## The band gap, formation energy and effective hole mass of crystals that contain scandium

For 17 crystals that contain scandium, the band gap, formation energy and effective hole mass come from calculations with PBEsol in GPAW. The table collects them. The formula alone gives the mean atomic mass. No calculation was needed for it.

```
crystal      structure  mean atomic mass (u)  band gap (eV)  formation energy (eV/atom)  hole mass (mₑ)
Sc2AlN3          I-4m2                  26.5          2.029                       -1.54           4.279
YScAl2N4          Cmmm                  30.5          0.683                       -1.33           0.264
MgSc2SnO6        P-6m2                  32.9          1.311                       -2.71           1.197
ScAl2BiO6          R32                  40.4          2.413                       -2.65           1.182
ScInO3            R-3c                  41.6          1.931                       -2.49           0.762
LaSc4InN6         C2/m                  43.1          0.848                       -1.48           0.501
Sc2In2P3F3          C2                  46.9          0.355                       -1.68           1.244
ScCu3S3            R-3                  47.4          0.927                       -0.86           0.385
Sc2SnPbO6          R32                  51.2          0.980                       -2.35           3.111
Lu2ScAlO6           R3                  51.8          4.417                       -3.37           1.808
CsScCl4           R-3m                  53.3          2.775                       -2.02           1.028
CsKScAgCl6      P4/nmm                  53.8          3.087                       -1.83           0.838
ScAgS2             R3m                  54.2          1.000                       -1.27           0.423
KSc2AgSe4         P2/m                  69.1          0.905                       -1.31           0.339
ScAgSe2            R3m                  77.7          0.660                       -1.08           0.298
CaYScTe2Se2       P2/m                  83.9          0.484                       -1.62           0.267
KSc2AgTe4         P2/m                  93.4          0.360                       -0.94           0.236
```

In general, a larger effective hole mass goes with a lower formation energy. Sc2AlN3 and ScInO3 go against this. Sc2AlN3 has a larger effective hole mass (4.279 mₑ against 0.762 mₑ), yet its formation energy is higher (-1.54 eV/atom against -2.49 eV/atom). The effective hole mass is largest for Sc2AlN3 (4.279 mₑ) and smallest for KSc2AgTe4 (0.236 mₑ).